## Calculated lattice parameter c, maximum zone-centre phonon frequency without LO shift and minimum optical phonon frequency of crystals of space group Cmm2 that contain lead

The table below lists the lattice parameter c, maximum zone-centre phonon frequency without LO shift and minimum optical phonon frequency of 8 crystals of space group Cmm2 that contain lead, all calculated with MACE-MPA-0 in MACE 0.3.16.

```
crystal      c (Å)  max. phonon at Γ, no LO shift (cm⁻¹)  min. optical phonon at Γ (cm⁻¹)
SiGePb2O8     6.33                                 697.3                             78.3
WGe2PbO8      6.36                                 633.6                             65.0
ZrTi2Pb3O9    4.84                                 764.7                             52.2
Si5Sn2Pb      6.05                                 370.4                             45.0
ZrNb2Pb3O9    4.23                                 570.9                             14.2
ZrHf4Pb5O15   4.23                                 730.2                            -59.6
ZrHf2Pb3O9    4.25                                 718.3                            -59.9
ZrSn2Pb3O9    4.23                                 697.0                            -64.0
```

If we separate the 5 crystals that contain zirconium from the rest, the mean lattice parameter c is 4.36 Å for the first group and 6.25 Å for the second. On the whole, a higher minimum optical phonon frequency goes with a larger lattice parameter c in this table. Not every pair follows this. Although ZrNb2Pb3O9 has a higher minimum optical phonon frequency than ZrHf2Pb3O9 (14.2 cm⁻¹ against -59.9 cm⁻¹), its lattice parameter c is smaller (4.23 Å against 4.25 Å).

The table reports imaginary phonon frequencies as negative numbers. When such a negative frequency appears, we conclude that the structure, as set up here, is not stable.